Using UPET with PET-OMat-S, lattice parameter a and formation energy were computed for 13 crystals of space group P3m1 that contain carbon, and these values make up the table below.

| crystal | a (Å) | formation energy (eV/atom) |
|---|---|---|
| Ti3Ta3Si2C4 | 3.1263 | -0.764 |
| TaNbC2 | 3.1758 | -0.584 |
| Nb2Cr2SiC3 | 3.0687 | -0.200 |
| TiSi3C4 | 3.1522 | -0.168 |
| Hf2Si3C5 | 3.2816 | -0.122 |
| Si3GeC4 | 3.1325 | -0.092 |
| NbSi2C3 | 3.1643 | 0.023 |
| W4MoAs4C | 3.2244 | 0.139 |
| VAlC2 | 3.3867 | 0.144 |
| TiSi3SnC3 | 3.1946 | 0.331 |
| Si3Sn2C | 3.9013 | 0.363 |
| VGaC2 | 3.3221 | 0.397 |
| Sn3C | 3.4759 | 0.527 |

If the rows are compared pairwise, the one with the larger lattice parameter a usually also has the higher formation energy. TaNbC2 runs against this trend. Its lattice parameter a is larger than that of Si3GeC4 (3.1758 Å against 3.1325 Å), yet its formation energy is lower (-0.584 eV/atom against -0.092 eV/atom). Of all entries, Si3Sn2C shows the largest lattice parameter a (3.9013 Å), while Nb2Cr2SiC3 shows the smallest (3.0687 Å). Splitting the table helps. For the 3 crystals that contain tin, the mean lattice parameter a is 3.5239 Å, and for the remaining ones it is 3.2035 Å. Similar lattice parameter a does not guarantee similar formation energy, as Ti3Ta3Si2C4 (3.1263 Å, -0.764 eV/atom) and Si3GeC4 (3.1325 Å, -0.092 eV/atom) show.